**Sheets that contain sulfur and their interlayer binding energy and minimum direct gap**

So what's in the table: 12 sheets that contain sulfur, with interlayer binding energy and minimum direct gap for each, worked out using PBE+D3(BJ) in GPAW.

```
crystal                           form  binding energy of the two layers (J/m²)  minimum direct gap (eV)
Al2SeS          turned 180°, Se over S                                    0.190                    2.509
HfS2            turned 180°, S over Hf                                    0.351                    2.009
WS2       turned 180°, S over a hollow                                    0.488                    1.912
HfSeS               parallel, S over S                                    0.390                    1.559
GaInSeS        turned 180°, Se over In                                    0.287                    1.333
ZrSeS            turned 180°, S over S                                    0.376                    1.197
WSeS             turned 180°, S over W                                    0.552                    1.197
PtS2       parallel, S over a deeper S                                    0.521                    1.188
SiSeS          turned 180°, Se over Se                                    0.345                    1.177
ScInTe2S           parallel, S over In                                    0.352                    1.036
Bi2Te2S        turned 180°, Te over Te                                    0.233                    0.944
Bi2Se2S            parallel, Se over S                                    0.385                    0.541
```

Sorting by minimum direct gap doesn't put interlayer binding energy in any recognisable order here. WSeS has the highest interlayer binding energy here, 0.552 J/m². At the other end is Al2SeS, with 0.190 J/m².